For 11 crystals that contain aluminium, the density, elastic constant C11 and shear modulus were computed with PET-OMat-S in UPET 0.3.1, and the results appear in the table.

```
crystal             density (g/cm³)  C11 (GPa)  shear modulus (GPa)
NbAl2Co (P4/mmm)                5.9     217.74                   73
YVAl6 (I4mm)                    3.6     147.45                   59
AlGa4As3P2 (I-4m2)              4.4     128.74                   41
Ti2NbAlRu4 (R-3m)               8.7     353.00                  110
Al2Re (P6_3/mmc)                8.0     141.06                   56
Al5Ru (R-3c)                    4.3     171.43                   45
Al2TeC (R3m)                    4.1     144.82                   34
AlCuBrN (R3m)                   4.5     115.86                   18
Al2PdO4 (spinel)                5.0     194.77                   50
Sc2AlIn2N5 (R3m)                6.0     353.97                  112
Al4Ni3Pt (R3)                   7.6     260.58                   81
```

At one end of the range was Sc2AlIn2N5, with an elastic constant C11 of 353.97 GPa. At the other was AlCuBrN, with 115.86 GPa. The shear modulus and the elastic constant C11 tended to go up together in this table. The tendency did not hold for YVAl6 and Al2PdO4. Although YVAl6 had the higher shear modulus, 59 GPa against 50 GPa, its elastic constant C11 was lower (147.45 GPa against 194.77 GPa).